# Films with (110) faces that contain chlorine and their minimum direct gap, ionisation energy and surface energy

We report the minimum direct gap, ionisation energy and surface energy of 15 films with (110) faces that contain chlorine. The values were obtained from r2SCAN calculations in VASP.

| crystal | crystal structure | film | minimum direct gap (eV) | ionisation energy (eV) | surface energy (J/m²) |
|---|---|---|---|---|---|
| SrCaPCl(110) | P4/mmm | 9.1 Å | 1.2 | 3.503 | 0.34 |
| CuCl(110) | zinc blende | 9.4 Å | 1.5 | 5.349 | 0.07 |
| TlCl(110) | rock salt | 11.2 Å | 2.4 | 5.482 | 0.20 |
| Cs2SnCl6(110) | Fm-3m | 11.0 Å | 3.2 | 7.444 | 0.12 |
| CsTlICl(110) | P4mm | 10.3 Å | 3.3 | 5.184 | 0.09 |
| Cs2NaInCl6(110) | Fm-3m | 7.4 Å | 3.9 | 7.188 | 0.23 |
| ThCl4(110) | I4_1/amd | 9.0 Å | 4.1 | 8.541 | 0.30 |
| Rb2ICl(110) | P4/mmm | 8.8 Å | 4.3 | 5.484 | 0.15 |
| KCl(110) | CsCl type | 10.6 Å | 5.1 | 5.846 | 0.24 |
| CsCl(110) | CsCl type | 5.6 Å | 5.1 | 5.708 | 0.18 |
| SrCl2(110) | fluorite | 17.1 Å | 5.3 | 6.455 | 0.33 |
| Na3BrCl2(110) | I4/mmm | 11.4 Å | 5.6 | 6.839 | 0.18 |
| Li3ICl2(110) | I4/mmm | 11.0 Å | 5.7 | 6.641 | 0.03 |
| LiCl(110) | rock salt | 3.6 Å | 6.0 | 7.370 | 0.30 |
| Li2ClF(110) | P4/mmm | 7.1 Å | 7.1 | 7.708 | -0.04 |

In this table, the minimum direct gap and the surface energy show no clear relation. Averaged over the 3 crystals that contain iodine, the surface energy is 0.09 J/m², against 0.20 J/m² for the rest. The highest surface energy in the table belongs to SrCaPCl(110), at 0.34 J/m², and the lowest surface energy to Li2ClF(110), at -0.04 J/m².